## Calculated work function and density of states near the Fermi level of films with (001) faces

Here you'll find 8 films with (001) faces. For each, the work function and density of states near the Fermi level were calculated with r2SCAN in VASP. Before these calculations, all structures had been relaxed with PBEsol.

| crystal | crystal structure | film | work function (eV) | DOS within 0.2 eV of the Fermi level (states/eV per atom) |
|---|---|---|---|---|
| Th3Zr2N5(001) | – | 13 Å, Zr at the surface | 2.683 | 0.41 |
| Al2Cu(001) | – | 13 Å, Cu at the surface | 4.196 | 0.34 |
| MoB(001) | Cmcm | 6.1 Å | 4.222 | 0.61 |
| CoSb2(001) | P2_1/c | 8.6 Å | 4.566 | 0.54 |
| WMoSi4(001) | I4_1/amd | 11.7 Å | 4.594 | 0.28 |
| Pd4Se(001) | P-42_1c | 8.5 Å | 4.756 | 0.66 |
| Pd3As4P2(001) | – | 9 Å, P at the surface | 4.779 | 0.26 |
| FeCo(001) | – | 8 Å, Fe at the surface | 5.015 | 0.78 |

For this set, the density of states near the Fermi level and the work function look largely unrelated. At 5.015 eV, the work function of FeCo(001) is the largest work function here. The smallest work function is that of Th3Zr2N5(001), at 2.683 eV.